Computed shear modulus, Debye temperature, Poisson's ratio and longitudinal speed of sound for a set of crystals that contain platinum

This table gives shear modulus, Debye temperature, Poisson's ratio and longitudinal speed of sound for 18 crystals that contain platinum. The values are not measured. They were calculated with MACE-MPA-0, using MACE.

| crystal | structure | shear modulus (GPa) | elastic Debye temperature (K) | Poisson's ratio | longitudinal speed of sound (km/s) |
|---|---|---|---|---|---|
| FeCo3Pt4 | P-4m2 | 94.0 | 345 | 0.325 | 4.859 |
| Zr2FePt3 | R-3m | 86.0 | 328 | 0.310 | 4.839 |
| PtIrSi | half-Heusler | 85.8 | 321 | 0.336 | 4.795 |
| CoPdPt | P3m1 | 79.6 | 329 | 0.330 | 4.747 |
| Fe3CoNiPt | Amm2 | 70.2 | 369 | 0.325 | 5.034 |
| MnFePdPt | Cmmm | 63.0 | 316 | 0.323 | 4.529 |
| CuPt | P4/mmm | 62.6 | 280 | 0.337 | 4.054 |
| PtIrGe2 | Pmn2_1 | 61.8 | 281 | 0.333 | 4.262 |
| TiCoPt2Si4 | Pm | 61.6 | 364 | 0.333 | 5.312 |
| CoPtSi | Pm | 61.3 | 322 | 0.362 | 4.857 |
| Ni3Pd2PtSi3 | Amm2 | 60.8 | 359 | 0.349 | 5.212 |
| Hf4NiPt3Ge4 | R3m | 56.7 | 272 | 0.344 | 4.450 |
| Al8CuPtIr2 | C222 | 53.6 | 355 | 0.335 | 5.353 |
| MnFe2Pt | P-6m2 | 50.5 | 296 | 0.339 | 4.190 |
| PdPtSi | half-Heusler | 48.8 | 274 | 0.365 | 4.442 |
| ThPt | Cmcm | 21.6 | 142 | 0.412 | 3.157 |
| Ga3In5Pt4 | P-43m | 18.3 | 163 | 0.399 | 3.257 |
| Cd2Pt | antifluorite | 14.2 | 140 | 0.413 | 3.028 |

Crystals with a higher shear modulus mostly have a lower Poisson's ratio. This is a tendency, not a strict rule. PtIrSi and MnFePdPt do not follow this tendency. PtIrSi has the higher shear modulus (85.8 GPa against 63.0 GPa), but its Poisson's ratio is higher (0.336 against 0.323).

Split the table in two groups. The 5 crystals that contain iron have a mean Poisson's ratio of 0.324, and all others have a mean of 0.358. Cd2Pt has the highest Poisson's ratio, 0.413. Zr2FePt3 has the lowest, 0.310.